# Surface energy and mean nearest-neighbour distance of films that contain oxygen

This table gives calculated values of the surface energy and mean nearest-neighbour distance for 10 films that contain oxygen. The calculations used MACE-MPA-0+D3(BJ) as implemented in MACE.

| crystal | crystal structure | film | surface energy (J/m²) | mean nearest-neighbour distance (Å) |
|---|---|---|---|---|
| Mg5CdO6(100) | C2/m | 9.2 Å | 2.578 | 2.078 |
| ScInO3(0001) | R-3 | 14.4 Å | 1.691 | 2.077 |
| SnO2(100) | rutile | 7.3 Å | 1.477 | 2.046 |
| HfO2(010) | P2_1/c | 7.7 Å | 2.834 | 2.019 |
| Mg2ZnCdO4(11-20) | P3m1 | 8.4 Å | 1.270 | 1.974 |
| Li2O(111) | antifluorite | 13.4 Å | 0.938 | 1.969 |
| YTaO4(001) | P2_1/c | 7.5 Å | 1.310 | 1.966 |
| LaTaO4(010) | C2/c | 5.7 Å | 1.307 | 1.948 |
| CdTiO3(10-11) | R-3 | 17.4 Å | 1.273 | 1.936 |
| HfSiO4(10-10) | P6_3mc | 5.1 Å | 0.419 | 1.699 |

Of the crystals in the table, HfO2(010) has the highest surface energy at 2.834 J/m², and HfSiO4(10-10) has the lowest, at 0.419 J/m². Crystals with a larger mean nearest-neighbour distance tend to have a higher surface energy as well. ScInO3(0001) and HfO2(010) go against this tendency. The mean nearest-neighbour distance of ScInO3(0001) is larger (2.077 Å against 2.019 Å), while its surface energy is lower: 1.691 J/m² against 2.834 J/m².